The following 15 crystals of space group P-6m2 that contain carbon were calculated with MACE-MPA-0 in MACE, and the table reports their elastic constant C13 and maximum zone-centre phonon frequency without LO shift.

```
crystal	C13 (GPa)	max. phonon at Γ, no LO shift (cm⁻¹)
Ti4ZnPbC2	85	491.1
Nb2MoCN2	212	602.1
Nb3CN2	211	512.3
TiTa6SiC4	195	591.3
Ti4AlCdC2	62	533.6
MnMoCS	88	372.4
Nb4VC2N3	233	597.7
ZrTa6SiC4	172	565.4
Zr4ZnPbC2	58	446.5
Ca3ZrAs2C	46	387.3
Nb5CN4	221	548.4
HfNb3C2N2	206	601.6
HfTiWC	108	480.8
Nb4AlCdC2	86	524.8
AlGaMo4C2	134	415.4
```

The elastic constants C13 and maximum zone-centre phonon frequencies without LO shift broadly follow each other: where the elastic constant C13 is higher, the maximum zone-centre phonon frequency without LO shift is mostly higher too. The trend does not hold for AlGaMo4C2 and Ti4AlCdC2. Although the elastic constant C13 of AlGaMo4C2 is higher (134 GPa compared with 62 GPa), its maximum zone-centre phonon frequency without LO shift of 415.4 cm⁻¹ is lower than the 533.6 cm⁻¹ of Ti4AlCdC2. The elastic constants C13 range from 46 GPa for Ca3ZrAs2C to 233 GPa for Nb4VC2N3. The 5 crystals that contain nitrogen have a mean elastic constant C13 of 217 GPa, compared with 103 GPa for the others.